Table of minimum direct gaps for crystals of space group Cm

I calculated the minimum direct gaps of 14 crystals of space group Cm with LDA in CP2K, and the table below lists the results. The crystal structures were relaxed beforehand with PBEsol, not with the method used here. Mean atomic masses follow from the formulas and are given here only for comparison.

```
crystal      minimum direct gap (eV)  mean atomic mass (u)
LaP3O8                          4.56                  30.0
Al3InN4                         2.33                  31.5
LaAs3O8                         2.32                  41.0
LaSb3O8                         2.06                  52.7
Al2InB3N6                       1.93                  23.8
Mg2ZnHgS4                       1.16                  55.4
LaBi3O8                         1.10                  74.5
YSc5GaN7                        0.88                  34.4
Al2B3P5                         0.66                  24.1
Si2Ge                           0.65                  42.9
Al3In3As5P                      0.61                  69.2
Ge3SnTe2Se2                     0.39                  93.7
Ge4SnTe3Se2                     0.25                  95.0
AlIn2Sb2P                       0.19                  88.5
```

Crystals with a higher mean atomic mass mostly have a smaller minimum direct gap, though not without exceptions. Compare LaSb3O8 with Al2B3P5: the first has the higher mean atomic mass (52.7 u against 24.1 u) and still the larger minimum direct gap (2.06 eV against 0.66 eV).